# Table of calculated effective hole mass and effective electron mass for crystals of three elements

We calculated the effective hole mass and effective electron mass of 8 crystals of three elements using r2SCAN+D3(BJ)-ATM as implemented in the unnamed plane-wave code, and the results are collected in the following table.

```
crystal  structure  hole mass (mₑ)  electron mass (mₑ)
TaNbS5          P1            1.63                0.64
InOF          Fddd            0.83                0.26
Ag8SO3       F-43m            0.54                0.44
Sc4InN5       I4/m            0.46                0.53
GaTeCl        Pnnm            0.37                0.48
Al6As5P       P31m            0.35                0.31
AlIn5N6       P31m            0.25                0.08
GaAlSb2       P3m1            0.14                0.07
```

In general, a larger effective electron mass goes along with a larger effective hole mass in this set. This trend does not hold for every pair, however. Of GaTeCl and InOF, GaTeCl has the larger effective electron mass (0.48 mₑ against 0.26 mₑ), yet its effective hole mass (0.37 mₑ) is smaller than that of InOF (0.83 mₑ). For the 3 crystals that contain aluminium, the mean effective electron mass amounts to 0.15 mₑ, whereas the other crystals have a mean of 0.47 mₑ.